# Crystals of space group P6_3/mmc: shear modulus, elastic constant C13 and formation energy

None of the values in this table are measured. The shear modulus, elastic constant C13 and formation energy of these 17 crystals of space group P6_3/mmc come from PET-OMat-S calculations carried out in UPET 0.3.1.

| crystal | shear modulus (GPa) | C13 (GPa) | formation energy (eV/atom) |
|---|---|---|---|
| LiTi2 | 32.57 | 47.70 | 0.36 |
| InCo2 | 23.10 | 54.23 | 0.30 |
| AlW3C2 | 100.57 | 190.88 | 0.07 |
| FeRu3 | 160.53 | 153.04 | 0.06 |
| SrLi4 | 6.30 | 7.79 | 0.00 |
| CrNiGe | 69.12 | 47.96 | -0.12 |
| Nb2MnCo3 | 99.66 | 122.11 | -0.19 |
| Ta2GaFe3 | 89.95 | 113.17 | -0.27 |
| MnPtGe | 30.68 | 69.02 | -0.30 |
| Zr2NbC | 25.30 | 76.26 | -0.35 |
| Al3Co | 54.30 | 48.86 | -0.40 |
| NiIrSi | 85.28 | 157.07 | -0.45 |
| Zr2RuC | 59.20 | 103.07 | -0.49 |
| NiPdSi | 65.68 | 123.63 | -0.50 |
| Ti2TaAlC2 | 122.40 | 85.41 | -0.78 |
| TiAs | 68.46 | 91.93 | -0.91 |
| CsZrCl3 | 7.12 | 11.51 | -1.87 |

Of all the crystals listed, AlW3C2 has the highest elastic constant C13 (190.88 GPa) and SrLi4 the lowest (7.79 GPa). In most cases, going to a crystal with a higher elastic constant C13 also brings a higher shear modulus.

A counterexample is NiPdSi, which has a higher elastic constant C13 than Ti2TaAlC2 (123.63 GPa against 85.41 GPa) and still a shear modulus that is lower (65.68 GPa against 122.40 GPa). Look also at Zr2NbC and CrNiGe. The elastic constant C13 is higher for Zr2NbC, with 76.26 GPa against 47.96 GPa for CrNiGe. The shear modulus of Zr2NbC, however, is lower: 25.30 GPa for Zr2NbC against 69.12 GPa for CrNiGe.